Crystals of the WC type: maximum atomic spin moments

Calculations with r2SCAN in VASP 6.6.1 gave the maximum atomic spin moments of the 16 crystals of the WC type listed here. Structural relaxation had been carried out earlier with a different method, PBEsol. The mean atomic mass came from the formula alone and needed no calculation.

| crystal | max. spin moment of an atom (μB) | mean atomic mass (u) |
|---|---|---|
| GdN | 6.79 | 85.63 |
| FePt | 3.05 | 125.46 |
| VMn | 2.73 | 52.94 |
| MnCo | 2.44 | 56.94 |
| CoRh | 2.08 | 80.92 |
| CoPd | 2.08 | 82.68 |
| CoIr | 2.07 | 125.58 |
| CoAg | 1.96 | 83.40 |
| CoCu | 1.83 | 61.24 |
| TaCo | 1.24 | 119.94 |
| NiPd | 0.93 | 82.56 |
| NiPt | 0.89 | 126.89 |
| VC | 0.77 | 31.48 |
| TiP | 0.61 | 39.42 |
| CuRh | 0.58 | 83.23 |
| NiCu | 0.28 | 61.12 |

In these data, the mean atomic mass did not follow the maximum atomic spin moment in any recognisable way. For CoPd the maximum atomic spin moment came to 2.08 μB and for CoIr to 2.07 μB, almost the same, yet the mean atomic mass was 82.68 u for CoPd and 125.58 u for CoIr.